**Films that contain zirconium: calculated density of states near the Fermi level and work function**

Calculated values of the density of states near the Fermi level and work function are presented for 7 films that contain zirconium. The calculations were carried out with SIESTA at the LDA level. The calculations employ structures relaxed in advance with r2SCAN.

| crystal | crystal structure | film | DOS within 0.2 eV of the Fermi level (states/eV per atom) | work function (eV) |
|---|---|---|---|---|
| Zr5HfAgAu2(100) | Fmm2 | 6.9 Å | 1.44 | 3.4 |
| ZrOs2(10-10) | P6_3/mmc | 4.5 Å | 1.29 | 3.6 |
| ZrIr2MoSi2(100) | Pmn2_1 | 7.6 Å | 0.75 | 4.5 |
| Zr2CS(11-20) | P6_3/mmc | 6.8 Å | 0.56 | 3.4 |
| ZrHf2TiN4(010) | C2/m | 6.3 Å | 0.50 | 3.0 |
| Zr2Hf3N5(010) | Immm | 9.0 Å | 0.42 | 2.2 |
| ZrN(001) | rock salt | 11.4 Å | 0.34 | 2.6 |

Across the table, the density of states near the Fermi level spans from 0.34 states/eV per atom in ZrN(001) up to 1.44 states/eV per atom in Zr5HfAgAu2(100). On the whole, the data show a positive tendency, with a higher density of states near the Fermi level mostly found alongside a larger work function.

ZrIr2MoSi2(100) and Zr5HfAgAu2(100) run counter to this tendency. The work function of ZrIr2MoSi2(100) (4.5 eV) exceeds that of Zr5HfAgAu2(100) (3.4 eV), whereas the density of states near the Fermi level of ZrIr2MoSi2(100) (0.75 states/eV per atom) is lower than that of Zr5HfAgAu2(100) (1.44 states/eV per atom). The 3 crystals that contain nitrogen have a mean density of states near the Fermi level of 0.42 states/eV per atom, compared with 1.01 states/eV per atom for the remainder.